**Outward shift of the neighbours, maximum shift of a host atom and defect formation energy across point defects in crystals that contain zinc**

Here are 11 point defects in crystals that contain zinc. We calculated their outward shift of the neighbours, maximum shift of a host atom and defect formation energy with r2SCAN, using VASP 6.6.1.

| crystal | crystal structure | defect | mean outward shift of neighbours (Å) | max. shift of a host atom (Å) | defect formation energy (eV) |
|---|---|---|---|---|---|
| ZnGeP2 | I-42d | P-on-Ge antisite, cell of 32 atoms | 0.0 | 0.060 | 1.528 |
| MgZn2 | cubic Laves | Zn-on-Mg antisite, cell of 24 atoms | 0.0 | 0.060 | 0.981 |
| Zn2SeS | R3m | S-on-Se antisite, cell of 28 atoms | −0.1 | 0.095 | −0.301 |
| Zn6TeSe3S2 | P3m1 | Se-on-S antisite (site 2 of 2), cell of 36 atoms | 0.1 | 0.102 | 0.154 |
| Zn3Te2Se | P3m1 | Te-on-Se antisite (site 2 of 2), cell of 36 atoms | 0.1 | 0.158 | 0.441 |
| ZnCd3Se4 | P-43m | Zn-on-Cd antisite, cell of 32 atoms | −0.2 | 0.162 | −0.110 |
| Zn2In2S5 | – | In vacancy (4-fold site), sheet, cell of 35 atoms | −0.2 | 0.382 | 1.988 |
| ZnTe | zinc blende | Te-on-Zn antisite, cell of 32 atoms | 0.3 | 0.420 | 1.878 |
| Mg2ZnO3 | P2_1/m | O vacancy (next to 5 Mg and 1 Zn), cell of 23 atoms | 0.0 | 0.512 | 6.580 |
| Ba2ZnWO6 | Fm-3m | O vacancy, cell of 39 atoms | −0.4 | 0.736 | 5.704 |
| MgZn3CdSe5 | Imm2 | Se vacancy (site 2 of 5), cell of 29 atoms | −0.2 | 0.876 | 3.941 |

Now compare the defect formation energy with the maximum shift of a host atom. A higher defect formation energy mostly comes with a larger maximum shift of a host atom. Here's an exception. The defect formation energy of the P-on-Ge antisite in ZnGeP2, 1.528 eV, is higher than the −0.110 eV of the Zn-on-Cd antisite in ZnCd3Se4. Even so, the maximum shift of a host atom of the P-on-Ge antisite in ZnGeP2 is smaller: 0.060 Å, where the Zn-on-Cd antisite in ZnCd3Se4 has 0.162 Å. A note on the defects. They are neutral. The energies refer to exchange of atoms with the pure elements.